### Table of shear modulus, elastic constant C44, formation energy and minimum optical phonon frequency for crystals that contain vanadium

Below are the shear modulus, elastic constant C44, formation energy and minimum optical phonon frequency for 8 crystals that contain vanadium. I obtained every value from MACE-MPA-0 calculations run in MACE.

```
crystal           shear modulus (GPa)  C44 (GPa)  formation energy (eV/atom)  min. optical phonon at Γ (cm⁻¹)
NbVN2 (P-3m1)                     142      126.1                      -0.906                              118
TiVN (P4/nmm)                     119      105.9                      -1.207                              162
NbVCN (P3m1)                      112       79.6                      -0.525                              163
TaV2N3 (P-6m2)                     99       59.6                      -0.963                              101
HfV2Si3C6 (P31m)                   80       75.0                      -0.101                              100
V6PdPt (Pm-3)                      75       69.1                      -0.282                               84
V6PdSi (Pm-3)                      72       68.3                      -0.302                              112
V6PN2 (P-31m)                      62       73.7                      -0.731                               61
```

As far as I can see, the elastic constant C44 tends to follow the shear modulus: where the shear modulus is higher, the elastic constant C44 is usually higher too. The trend does not hold for TaV2N3 and V6PN2. Although the shear modulus of TaV2N3 is higher (99 GPa compared with 62 GPa), its elastic constant C44 of 59.6 GPa is lower than the 73.7 GPa of V6PN2. Of the crystals in the table, NbVN2 has the highest elastic constant C44 (126.1 GPa) and TaV2N3 the lowest elastic constant C44 (59.6 GPa).